The table listed the outward shift of the neighbours and defect formation energy of 7 point defects in crystals that contain germanium, calculated with PET-OMAD-S in UPET 0.3.1.

```
crystal,crystal structure,defect,mean outward shift of neighbours (Å),defect formation energy (eV)
Si2Ge3Sn,P3m1,"Si-on-Ge antisite (next to 3 Si and 1 Sn), cell of 24 atoms",0.0,0.1
SiGe2Pb,R3m,"Pb vacancy, cell of 27 atoms",-0.7,0.5
TiTa2Si4Ge2,C2,"Ti-on-Si antisite (next to 5 Si, 2 Ta and 3 Ti), cell of 27 atoms",0.0,0.9
LaIr3Ge2,P6/mmm,"Ir vacancy, cell of 35 atoms",0.0,0.9
Si4GeC3,Amm2,"Ge-on-C antisite (site 2 of 2), cell of 32 atoms",0.3,1.2
ZrTiSi2Ge2,F222,"Ge-on-Ti antisite, cell of 36 atoms",0.2,3.3
Ti2GeC,P6_3/mmc,"Ti vacancy, cell of 31 atoms",0.1,5.1
```

The highest defect formation energy was calculated for the Ti vacancy in Ti2GeC, at 5.1 eV, and the lowest defect formation energy for the Si-on-Ge antisite in Si2Ge3Sn, at 0.1 eV. The crystals with the larger outward shift of the neighbours generally also had the higher defect formation energy. An exception was the Ge-on-C antisite in Si4GeC3: its outward shift of the neighbours of 0.3 Å was larger than the 0.1 Å of the Ti vacancy in Ti2GeC, yet its defect formation energy, 1.2 eV, was lower than that of the Ti vacancy in Ti2GeC, 5.1 eV. Taken separately, the 3 crystals that contain titanium averaged 3.1 eV in defect formation energy, while the others averaged 0.7 eV. The defects were taken as neutral, and their energies were given for atoms exchanged with the pure elements.